All entries in the table below, the maximum shift of a host atom and outward shift of the neighbours of 12 lithium vacancies, are results of calculations with PBEsol performed in VASP.

\begin{tabular}{lrrrr}
\hline
crystal & crystal structure & defect & max. shift of a host atom (Å) & mean outward shift of neighbours (Å) \\
\hline
LiZnP & half-Heusler & Li vacancy, cell of 23 atoms & 0.06 & -0.021 \\
LiSrH3 & cubic perovskite & Li vacancy, cell of 39 atoms & 0.06 & 0.052 \\
LiYS2 & R-3m & Li vacancy, cell of 27 atoms & 0.08 & 0.066 \\
LiCl & R-3m & Li vacancy, +1\% biaxial strain in the (111) plane, cell of 31 atoms & 0.08 & 0.076 \\
LiH & rock salt & Li vacancy, cell of 53 atoms & 0.12 & 0.122 \\
Li3Sb & Fm-3m & Li vacancy (next to 8 Li), cell of 63 atoms & 0.16 & -0.164 \\
RbLiSe & P4/nmm & Li vacancy, cell of 23 atoms & 0.18 & 0.104 \\
Li5AlAgSn & R3m & Li vacancy (next to 3 Ag, 3 Al, 7 Li and 1 Sn), cell of 31 atoms & 0.21 & -0.055 \\
Li2O & R-3m & Li vacancy, +1.6\% biaxial strain in the (111) plane, cell of 23 atoms & 0.21 & 0.091 \\
LiC & Immm & Li vacancy, −1.2\% biaxial strain in the (001) plane, cell of 31 atoms & 0.29 & 0.100 \\
Li3Bi & P6\_3/mmc & Li vacancy (11-fold site), cell of 23 atoms & 0.39 & -0.089 \\
Li3BN2 & I4\_1/amd & Li vacancy (8-fold site), cell of 23 atoms & 1.22 & 0.012 \\
\hline
\end{tabular}

Knowing the maximum shift of a host atom of a crystal here tells us little about its outward shift of the neighbours, since the two do not appear to be related in any clear way.